Change in volume per atom, substitution energy and distance to the site's neighbours for a set of tin-doped crystals

In this table, 10 tin-doped crystals appear with their change in volume per atom, substitution energy and distance to the site's neighbours. None of the numbers were measured. All were calculated with PET-OMat-S in UPET.

```
crystal	crystal structure	defect	change in volume (%)	substitution energy (eV)	mean distance to neighbours (Å)
Hf3Ge2	P4/mbm	Sn-doped, cell of 30 atoms	1.56	1.2	2.877
NbAl2Ni	I-4m2	Sn-doped, cell of 36 atoms	1.53	0.9	2.848
GaN	Cmc2_1	Sn-doped, −1.2% biaxial strain in the (11-20) plane, cell of 32 atoms	1.13	2.3	2.054
Zr2HfN3	P-3m1	Sn-doped, cell of 24 atoms	2.85	6.1	2.418
AgPt3	Cu3Au type	Sn-doped, cell of 32 atoms	0.47	-1.5	2.837
Al3SbAs2	I-4m2	Sn-doped, cell of 30 atoms	0.27	1.1	2.631
GaIn2Te3	P-3m1	Sn-doped, cell of 24 atoms	2.26	-0.2	3.140
TiFe4Si3	P4/mmm	Sn-doped, cell of 32 atoms	2.80	2.8	2.496
MgAl2O4	R3m	Sn-doped, cell of 28 atoms	5.11	4.7	2.109
YIr2Si2	I4/mmm	Sn-doped, cell of 25 atoms	2.84	2.0	2.609
```

Sorting by distance to the site's neighbours brings out a trend: the substitution energy is mostly lower where the distance to the site's neighbours is larger, even if not in every case. One exception is Sn-doped Hf3Ge2: its distance to the site's neighbours is larger than that of Sn-doped AgPt3 (2.877 Å against 2.837 Å), yet its substitution energy is higher, at 1.2 eV against -1.5 eV. At the top end of the substitution energy range stands Sn-doped Zr2HfN3 with 6.1 eV. The bottom end is Sn-doped AgPt3 with -1.5 eV.

The defects are neutral, and their energies are for atoms exchanged with the pure elements.